Here are density of states near the Fermi level and defect formation energy for 11 hydrogen interstitials. The calculations used PBE+D3(BJ) and were carried out in GPAW.

\begin{tabular}{lrrrr}
\hline
crystal & crystal structure & defect & DOS within 0.4 eV of the Fermi level (states/eV per atom) & defect formation energy (eV) \\
\hline
TaMoSe3S & P3m1 & H interstitial, cell of 25 atoms & 0.27 & -0.76 \\
TaS2 & P6\_3/mmc & H interstitial, cell of 25 atoms & 0.51 & -0.54 \\
NbWSeS3 & P3m1 & H interstitial, cell of 25 atoms & 0.29 & -0.48 \\
NbWS4 & P-6m2 & H interstitial, cell of 25 atoms & 0.27 & -0.45 \\
NbS2 & CdI2 type & H interstitial, +1\% biaxial strain in the (0001) plane, cell of 28 atoms & 0.37 & -0.12 \\
ZrTe2 & CdI2 type & H interstitial, −0.75\% biaxial strain in the (0001) plane, cell of 28 atoms & 0.36 & 0.35 \\
HfTe2 & CdI2 type & H interstitial, cell of 28 atoms & 0.27 & 0.40 \\
PtSeS & P-3m1 & H interstitial, cell of 25 atoms & 0.24 & 0.66 \\
PtSe2 & CdI2 type & H interstitial, +1.5\% biaxial strain in the (0001) plane, cell of 28 atoms & 0.28 & 0.75 \\
TaMo3S8 & P-6m2 & H interstitial, cell of 37 atoms & 0.29 & 1.32 \\
MoAs2 & I4/mmm & H interstitial, cell of 28 atoms & 0.64 & 2.42 \\
\hline
\end{tabular}

The density of states near the Fermi level ranges from 0.24 states/eV per atom for the H interstitial in PtSeS to 0.64 states/eV per atom for the H interstitial in MoAs2. The densities of states near the Fermi level and the defect formation energies in this table are not clearly related.

The defects carry no charge. Atoms added or removed are taken from or given to the pure elements.